Calculated surface energy and density of states near the Fermi level for films that contain sulfur

This table gives calculated values of the surface energy and density of states near the Fermi level for 17 films that contain sulfur, obtained with r2SCAN in VASP 6.6.1.

```json
[
  {"crystal": "PaSO(110)", "crystal structure": "half-Heusler", "film": "10.5 Å", "surface energy (J/m²)": -0.75, "DOS within 0.2 eV of the Fermi level (states/eV per atom)": 1.668},
  {"crystal": "Sc3S2(11-20)", "crystal structure": "R-3m", "film": "3.6 Å", "surface energy (J/m²)": 1.23, "DOS within 0.2 eV of the Fermi level (states/eV per atom)": 1.365},
  {"crystal": "Ni3S2(0001)", "crystal structure": "R32", "film": "4.7 Å", "surface energy (J/m²)": 1.44, "DOS within 0.2 eV of the Fermi level (states/eV per atom)": 1.161},
  {"crystal": "Sc6As2S(110)", "crystal structure": "C2/m", "film": "14.1 Å", "surface energy (J/m²)": 1.48, "DOS within 0.2 eV of the Fermi level (states/eV per atom)": 1.103},
  {"crystal": "CoS(10-10)", "crystal structure": "NiAs type", "film": "5.7 Å", "surface energy (J/m²)": 0.61, "DOS within 0.2 eV of the Fermi level (states/eV per atom)": 0.965},
  {"crystal": "Cu2PS4(101)", "crystal structure": "I-42m", "film": "13.8 Å", "surface energy (J/m²)": 0.28, "DOS within 0.2 eV of the Fermi level (states/eV per atom)": 0.882},
  {"crystal": "TlNi2S2(101)", "crystal structure": "I4/mmm", "film": "7.1 Å", "surface energy (J/m²)": 0.42, "DOS within 0.2 eV of the Fermi level (states/eV per atom)": 0.833},
  {"crystal": "CuS2(001)", "crystal structure": "Pa-3", "film": "5.7 Å", "surface energy (J/m²)": 0.33, "DOS within 0.2 eV of the Fermi level (states/eV per atom)": 0.829},
  {"crystal": "NbS(11-20)", "crystal structure": "NiAs type", "film": "8.1 Å", "surface energy (J/m²)": 1.17, "DOS within 0.2 eV of the Fermi level (states/eV per atom)": 0.770},
  {"crystal": "V5S4(101)", "crystal structure": "I4/m", "film": "8.8 Å", "surface energy (J/m²)": 1.64, "DOS within 0.2 eV of the Fermi level (states/eV per atom)": 0.661},
  {"crystal": "Nb3S4(0001)", "crystal structure": "P6_3/m", "film": "8.4 Å", "surface energy (J/m²)": 1.22, "DOS within 0.2 eV of the Fermi level (states/eV per atom)": 0.628},
  {"crystal": "Pd4S(100)", "crystal structure": "P-42_1c", "film": "7.7 Å", "surface energy (J/m²)": 1.36, "DOS within 0.2 eV of the Fermi level (states/eV per atom)": 0.601},
  {"crystal": "ScS(110)", "crystal structure": "rock salt", "film": "7.3 Å", "surface energy (J/m²)": 1.12, "DOS within 0.2 eV of the Fermi level (states/eV per atom)": 0.562},
  {"crystal": "ZnNiS4(010)", "crystal structure": "P2_1/c", "film": "8.6 Å", "surface energy (J/m²)": 0.33, "DOS within 0.2 eV of the Fermi level (states/eV per atom)": 0.460},
  {"crystal": "NiSbS(001)", "crystal structure": "P2_13", "film": "11.7 Å", "surface energy (J/m²)": 0.51, "DOS within 0.2 eV of the Fermi level (states/eV per atom)": 0.425},
  {"crystal": "YS(001)", "crystal structure": "rock salt", "film": "13.6 Å", "surface energy (J/m²)": 0.64, "DOS within 0.2 eV of the Fermi level (states/eV per atom)": 0.385},
  {"crystal": "NaCu4S4(11-20)", "crystal structure": "P-3m1", "film": "5.6 Å", "surface energy (J/m²)": 0.50, "DOS within 0.2 eV of the Fermi level (states/eV per atom)": 0.323}
]
```

The table shows no clear relation between surface energy and density of states near the Fermi level. Similar surface energies do not imply similar densities of states near the Fermi level. Sc3S2(11-20) has a surface energy of 1.23 J/m² and Nb3S4(0001) one of 1.22 J/m², yet their densities of states near the Fermi level are 1.365 states/eV per atom and 0.628 states/eV per atom.